Point defects in crystals that contain gold: distance to the site's neighbours and substitution energy

For 9 point defects in crystals that contain gold, the table reports the distance to the site's neighbours and substitution energy, computed at the PBE level in Quantum ESPRESSO.

```
crystal,crystal structure,defect,mean distance to neighbours (Å),substitution energy (eV)
Nb3Au,Pm-3n,"Li-doped, cell of 32 atoms",2.8715,1.6
YCu4Au,F-43m,"Sc-doped, cell of 24 atoms",2.9355,0.2
Zr2Au,I4/mmm,"Pt-doped, cell of 27 atoms",3.0869,-0.8
CuAu2,P-3m1,"Zn-doped, cell of 27 atoms",2.8136,-0.5
NaAu2,cubic Laves,"Pb-doped, cell of 24 atoms",3.3588,1.1
Au,fcc,"Cu-doped, cell of 27 atoms",2.8834,0.0
InAu,P4/mmm,"Pd-doped, cell of 32 atoms",2.9847,-0.4
LiAuS,Fddd,"Cd-doped, cell of 24 atoms",2.8161,2.6
Au4PbBi,I-4m2,"Sb-doped, −0.8% biaxial strain in the (001) plane, cell of 24 atoms",3.3752,0.3
```

The distance to the site's neighbours does not follow the substitution energy in any evident way within this set. Values of the substitution energy lie between −0.8 eV, for Pt-doped Zr2Au, and 2.6 eV, for Cd-doped LiAuS. The defects are neutral, and their energies are for atoms exchanged with the pure elements.